Density of states near the Fermi level, volume per atom, band gap and Fermi velocity for a set of crystals of space group I4_1/amd

This table holds calculated density of states near the Fermi level, volume per atom, band gap and Fermi velocity for 6 crystals of space group I4_1/amd. The method is LDA, the program VASP.

```
crystal,DOS within 0.2 eV of the Fermi level (states/eV per atom),volume per atom (Å³),band gap (eV),mean Fermi velocity (×10⁵ m/s)
Si,0.35,14.95,0.000,12.6
Sn,0.46,26.19,0.000,13.1
In,0.52,25.52,0.000,13.3
Al,0.48,18.48,0.000,14.2
Sb,0.51,27.80,0.000,14.3
Bi,0.53,31.70,0.000,14.7
```

At 31.70 Å³, the volume per atom of Bi is the largest in the table. At 14.95 Å³, that of Si is the smallest. As a rule, where the volume per atom is larger, the Fermi velocity is higher too. Compare Sn with Al: volume per atom 26.19 Å³ against 18.48 Å³, Fermi velocity 13.1 ×10⁵ m/s against 14.2 ×10⁵ m/s. The volume per atom of Sn is larger, and still its Fermi velocity is lower.

Measured band gaps are usually larger than those from LDA.